### Crystals of space group R3m: density, band gap and mean nearest-neighbour distance

Below are 8 crystals of space group R3m with their density, band gap and mean nearest-neighbour distance, calculated with PBE using VASP.

| crystal | density (g/cm³) | band gap (eV) | mean nearest-neighbour distance (Å) |
|---|---|---|---|
| GaIn2BSb4 | 5.478 | 0.000 | 2.60 |
| Ni3IrSn4 | 9.965 | 0.000 | 2.64 |
| Al3NiAg | 5.343 | 0.000 | 2.65 |
| BiSb7 | 6.735 | 0.000 | 2.96 |
| Al3Ga2As5 | 4.182 | 0.861 | 2.48 |
| Al2GaInN4 | 5.007 | 0.938 | 1.94 |
| BaYbPBr | 5.441 | 1.385 | 3.04 |
| Mg5Te4S | 3.448 | 1.827 | 2.70 |

Ordering the crystals by rising band gap puts them roughly in order of falling density. Compare BaYbPBr and Al3Ga2As5. The band gap is 1.385 eV for BaYbPBr and 0.861 eV for Al3Ga2As5, so BaYbPBr has the larger band gap. Still, its density of 5.441 g/cm³ is higher than the 4.182 g/cm³ of Al3Ga2As5. A calculation like this says nothing about whether each crystal can be made. A few of them are known only on paper.